Calculations with PBE in VASP 6.6.1 gave the lattice parameter c and net spin moment per atom of the 8 crystals of space group P-4m2 that contain gold listed here.

| crystal | c (Å) | net moment per atom (μB) |
|---|---|---|
| Fe2CuAuP2 | 7.3412 | 0.6 |
| Fe2CuAuSb2 | 7.4664 | 0.7 |
| Fe2CuAuAs2 | 7.3717 | 0.7 |
| Fe2CuAuBi2 | 7.5781 | 0.8 |
| Fe2Ni3Au3 | 7.7680 | 1.0 |
| Mn2CuAuAs2 | 7.4967 | 1.1 |
| Mn2Ni3Au3 | 7.7759 | 1.2 |
| Fe2Co3Au3 | 7.6272 | 1.4 |

Fe2Co3Au3 had the largest net spin moment per atom in the table (1.4 μB), and Fe2CuAuP2 had the smallest net spin moment per atom (0.6 μB). A larger net spin moment per atom generally went together with a larger lattice parameter c. Mn2CuAuAs2 and Fe2CuAuBi2 did not follow this tendency. Mn2CuAuAs2 had the larger net spin moment per atom of the two (1.1 μB against 0.8 μB), but its lattice parameter c of 7.4967 Å was smaller than the 7.5781 Å of Fe2CuAuBi2. Of the entries, 5 contain copper. Their mean net spin moment per atom was 0.8 μB, compared with 1.2 μB for the others.